In what follows, 9 crystals that contain tellurium are compared by their Poisson's ratio and density, all calculated with r2SCAN+D3(BJ) in VASP.

```
crystal    structure  Poisson's ratio  density (g/cm³)
Ga2TeSe         P3m1           0.2375            5.246
In2TeSe       P6_3mc           0.2637            5.516
Cd4Te3Se        Pmm2           0.3599            5.736
SbAsTeSe2       P2/m           0.2374            5.993
Sb2TeSe2        C2/m           0.2358            6.045
TeO2          rutile           0.3651            6.177
GeBiTe3        P-31m           0.2690            6.474
HgCdTe2        P-4m2           0.3549            6.779
Bi2Te2S         R-3m           0.2439            7.368
```

The density ranges from 5.246 g/cm³ for Ga2TeSe to 7.368 g/cm³ for Bi2Te2S. Within this set, knowing the Poisson's ratio gives no clear indication of the density. Splitting the table, the 5 crystals that contain selenium average 5.707 g/cm³ in density, and the rest 6.700 g/cm³.